Crystals of two elements: formation energy and mean nearest-neighbour distance from calculation

This table reports the formation energy and mean nearest-neighbour distance of 7 crystals of two elements, calculated with SevenNet-l3i5 using SevenNet. As for the mean atomic mass, it is fixed by the formula and does not depend on the calculations.

| crystal | structure | formation energy (eV/atom) | mean nearest-neighbour distance (Å) | mean atomic mass (u) |
|---|---|---|---|---|
| FeSi | NiAs type | −0.409 | 2.353 | 41.97 |
| RhO2 | rutile | −0.759 | 1.978 | 44.97 |
| MnGe | P2_13 | −0.163 | 2.433 | 63.78 |
| RhGe | P2_13 | −0.526 | 2.449 | 87.77 |
| Ni2Pt | P-3m1 | 0.013 | 2.499 | 104.16 |
| IrMo | WC type | −0.227 | 2.755 | 144.09 |
| IrRu | CsCl type | 0.154 | 2.649 | 146.64 |

Of all entries, RhO2 has the lowest formation energy at −0.759 eV/atom, whereas IrRu reaches 0.154 eV/atom, the highest formation energy listed. There is a general tendency for the formation energy to be higher where the mean atomic mass is higher. An exception is RhO2: its mean atomic mass (44.97 u) is higher than that of FeSi (41.97 u), yet its formation energy, −0.759 eV/atom, is lower than that of FeSi (−0.409 eV/atom). A similar mean atomic mass does not guarantee a similar formation energy: IrMo and IrRu have 144.09 u and 146.64 u, respectively, but −0.227 eV/atom and 0.154 eV/atom.